Results for crystals of three elements, minimum direct gaps

Below are the minimum direct gaps for 11 crystals of three elements, calculated with PBE+D3(BJ) as implemented in VASP. The geometries used here come from an earlier relaxation with PBEsol. The mean atomic mass column comes straight from the chemical formula rather than from the calculations.

```
crystal    structure  minimum direct gap (eV)  mean atomic mass (u)
KClO4           Pnma                      5.7                 23.09
Li6ICl5         Cmmm                      5.6                 28.82
Si2GeO6         C222                      4.7                 24.98
Mg2BrCl3       P-6m2                      2.9                 39.14
Na2GeO2   P2_12_12_1                      2.8                 30.12
Li2SnN2        P-3m1                      2.3                 32.12
AlGa2P3         P3m1                      1.5                 43.23
CdZnS2          P3m1                      1.5                 60.48
Mg5TeS4          R3m                      1.2                 37.74
GeSnO4        P2_1/c                      1.0                 42.56
Zn5TeS4          R3m                      0.2                 58.27
```

The minimum direct gap spans from 0.2 eV for Zn5TeS4 up to 5.7 eV for KClO4. On the whole, a higher mean atomic mass goes along with a smaller minimum direct gap in this set. One pair that goes against the trend is CdZnS2 and GeSnO4. The mean atomic mass is 60.48 u for CdZnS2 and 42.56 u for GeSnO4, while the minimum direct gap is 1.5 eV and 1.0 eV, so the minimum direct gap of CdZnS2 is larger despite its higher mean atomic mass. The 3 crystals that contain chlorine have a mean minimum direct gap of 4.7 eV, against 1.9 eV for the rest.